**Formation energy, band gap and lattice parameter a across crystals of space group R3 that contain lead**

We ran r2SCAN calculations in VASP 6.6.1 on 9 crystals of space group R3 that contain lead, and what you see in the table are the resulting formation energy, band gap and lattice parameter a.

| crystal | formation energy (eV/atom) | band gap (eV) | a (Å) |
|---|---|---|---|
| Al3Pd4Pb | -0.65 | 0.000 | 7.074 |
| Ru4SiPb3 | 0.31 | 0.000 | 7.523 |
| Ru4Si3Pb | -0.22 | 0.000 | 6.789 |
| Si5Ge2PbC4 | 0.32 | 0.329 | 5.995 |
| ZnSn2PbO6 | -1.61 | 1.356 | 5.539 |
| Al2SnPbO6 | -2.33 | 1.740 | 5.258 |
| CsKPbH6O6 | -1.26 | 2.658 | 6.971 |
| Sc2SnPbO6 | -2.68 | 2.787 | 5.553 |
| BaScNbPbO6 | -3.01 | 3.245 | 5.784 |

If you sort by formation energy, the band gap mostly goes down, so a higher formation energy tends to come with a smaller band gap. Not every crystal fits, though. Si5Ge2PbC4 has a formation energy of 0.32 eV/atom against -0.65 eV/atom for Al3Pd4Pb, but its band gap, at 0.329 eV, is larger than the 0.000 eV of Al3Pd4Pb.